### Crystals that contain magnesium: volume per atom, band gap and density

Ran 15 crystals that contain magnesium in VASP with mBEEF. The table lists the resulting volume per atom, band gap and density.

```
crystal,volume per atom (Å³),band gap (eV),density (g/cm³)
MgS (P4_2/mnm),23.47,4.6,1.994
Mg2SeS (P-4m2),24.26,4.0,2.731
Mg2Sc6C (Fm-3m),22.07,0.0,2.762
Mg2Sc6O (Fm-3m),21.17,0.0,2.914
Mg2Cd3S5 (I-4m2),24.43,2.7,3.712
Ba2MgS3 (P-3m1),27.46,2.8,3.983
MgZrTiO5 (Cmc2_1),12.36,3.8,4.086
MgZnSi2Sb2As2 (C2),25.49,0.9,4.391
Mg2Cd3Se5 (I-4m2),28.00,2.0,4.630
MgCdTe2 (Pmc2_1),34.58,2.1,4.705
MgFeO2 (P4/mmm),9.59,0.0,4.856
Mg2Cd3Te5 (I-4m2),34.72,1.8,4.897
MgFe3O4 (Pm-3m),9.73,0.0,5.459
MgTaVO6 (Cm),11.84,2.8,5.490
La2MgHfO6 (R3),13.02,4.9,7.351
```

Largest value of volume per atom is for Mg2Cd3Te5 (34.72 Å³). Smallest is for MgFeO2 (9.59 Å³). Sorting by volume per atom says little about density here.

To get density, divide the mean atomic mass (u) by the volume per atom (Å³). Then multiply by 1.6605. The result is in g/cm³. The 6 crystals that contain oxygen average 12.95 Å³ in volume per atom. The others average 27.16 Å³.